The table lists lattice parameter c and volume per atom for 9 crystals of space group I422. All values were calculated with WC in SIESTA 5.4.2.

```
crystal  c (Å)  volume per atom (Å³)
In4CuPd  5.373                  19.8
Na4MgCd  5.921                  30.7
In4NiCu  5.248                  18.6
In4CuAu  5.359                  20.7
In4CuAg  5.365                  20.7
Al4CuPt  4.948                  15.4
Na4MgCu  5.418                  27.5
Na4MgAg  5.622                  28.9
Na4MgAu  5.461                  27.7
```

Sort the crystals by volume per atom. The lattice parameter c then mostly rises along the list. So a larger volume per atom tends to go with a larger lattice parameter c. The tendency does not hold for In4CuAu and In4CuPd. The volume per atom is 20.7 Å³ for In4CuAu and 19.8 Å³ for In4CuPd. The lattice parameter c is 5.359 Å for In4CuAu and 5.373 Å for In4CuPd, so smaller for In4CuAu. Consider Na4MgCu 27.5 Å³, Na4MgAg 28.9 Å³, Na4MgAu 27.7 Å³. Here the volume per atom changes direction along the group. Group the crystals. 4 of them contain sodium, with a mean volume per atom of 28.7 Å³. The others give a mean of 19.0 Å³.